### Overview of density, elastic constant C11 and volume per atom in crystals of four elements

Below are the density, elastic constant C11 and volume per atom of 15 crystals of four elements. Every value was computed with r2SCAN using the unnamed code.

```
crystal,structure,density (g/cm³),C11 (GPa),volume per atom (Å³)
ZnCdHgTe3,P3m1,6.37,67,33.051
MgInAsSe,R3m,4.40,93,27.650
Na4MgTe2Cl2,I4/mmm,3.18,55,25.671
Al6Sb3As2P,P3m1,3.82,121,25.644
AlGaIn2Se6,P-6m2,5.40,93,24.593
Al3Ga3SbAs5,P3m1,4.58,136,23.785
In3AsPN,P3m1,5.59,112,22.995
Al3Ga2InP6,P31m,3.40,157,21.229
Hf3Al2WC2,P3m1,10.66,320,15.520
Ba2ZrSnO6,P4/mmm,6.65,303,14.491
ScAlIn2N4,P-42m,5.36,214,13.842
Sr2HfNbO6,P4/mmm,6.64,374,13.567
Sc2AlBiO6,R3,5.88,302,11.904
Li2LuInO4,I-4m2,6.75,200,11.311
Ta2WCN2,P3m1,15.16,680,10.692
```

A larger volume per atom tends to go with a lower elastic constant C11, although not in every case. This does not hold for Hf3Al2WC2 and Li2LuInO4. The volume per atom of Hf3Al2WC2 is larger (15.520 Å³ against 11.311 Å³), but its elastic constant C11 of 320 GPa is higher than the 200 GPa of Li2LuInO4. The elastic constant C11 is highest for Ta2WCN2 and lowest for Na4MgTe2Cl2, at 680 GPa and 55 GPa respectively.